# Films with (001) faces: maximum atomic spin moment, surface energy and work function

Below are calculated maximum atomic spin moment, surface energy and work function for 7 films with (001) faces. Method: LDA, program: SIESTA 5.4.2.

| crystal | crystal structure | film | max. spin moment of an atom (μB) | surface energy (J/m²) | work function (eV) |
|---|---|---|---|---|---|
| MnAu2(001) | I4/mmm | 4.3 Å | 3.97 | 2.007 | 4.8 |
| CrGeTe2(001) | Pnnm | 6.1 Å | 3.92 | 0.715 | 4.7 |
| Fe4Co(001) | I4/mmm | 7.0 Å | 2.94 | 3.640 | 3.8 |
| FeNi4(001) | Immm | 6.1 Å | 2.51 | 3.431 | 4.4 |
| Sr2CrO4(001) | I4/mmm | 12.6 Å | 1.54 | 0.862 | 2.2 |
| VO2(001) | P4_2/mnm | 5.6 Å | 0.96 | 1.671 | 4.8 |
| Co3Se4(001) | C2/m | 10.6 Å | 0.00 | 1.448 | 5.2 |

Maximum atomic spin moment and work function show no clear connection in this set of crystals. The largest maximum atomic spin moment belongs to MnAu2(001) (3.97 μB), the smallest to Co3Se4(001) (0.00 μB).